Change in volume per atom and distance to the site's neighbours across a set of point defects in crystals that contain nitrogen

We have now calculated the change in volume per atom and distance to the site's neighbours for 16 point defects in crystals that contain nitrogen, using PET-OMat-S in UPET, and the results are collected in the table.

```
crystal    crystal structure                      defect  change in volume (%)  mean distance to neighbours (Å)
InAlN2                  P3m1   S-doped, cell of 36 atoms                 3.169                             2.34
Fe3N                  P6_322                     16.7% B                 0.813                             1.98
Hf2NbCN2                P3m1  Zr-doped, cell of 24 atoms                 0.341                             2.28
ZrHf7N8                P-6m2                     4.17% C                 0.326                             2.27
SiGe5N8                  I-4   C-doped, cell of 28 atoms                 0.981                             1.90
HfMoCN                  P3m1                      25% Sn                 3.777                             2.33
Zr4HfN5               I4/mmm                      25% Ti                -3.475                             2.24
TiN                rock salt  Na-doped, cell of 54 atoms                 0.309                             2.22
VMo3N4                 P-3m1  Mn-doped, cell of 32 atoms                -0.021                             2.13
B2PN                   P-4m2   O-doped, cell of 32 atoms                 2.875                             2.05
YSc5N6                  P2/m   S-doped, cell of 24 atoms                 4.020                             2.45
Sc3InN4                 Cmmm                     12.5% C                 1.379                             2.30
AlB3N4                 P-4m2                    16.7% Hg                17.259                             2.06
AlGaAsN                   Pm                     12.5% S                -0.456                             2.44
ZnSiN2                  P3m1   S-doped, cell of 36 atoms                 3.280                             2.08
Mg2SiSnN4                I-4   S-doped, cell of 32 atoms                 3.550                             2.20
```

None of the other crystals reaches the change in volume per atom of AlB3N4 with 16.7% Hg, which is 17.259 %, and none goes below that of Zr4HfN5 with 25% Ti, which is -3.475 %. As far as this table goes, the distance to the site's neighbours and the change in volume per atom look unrelated.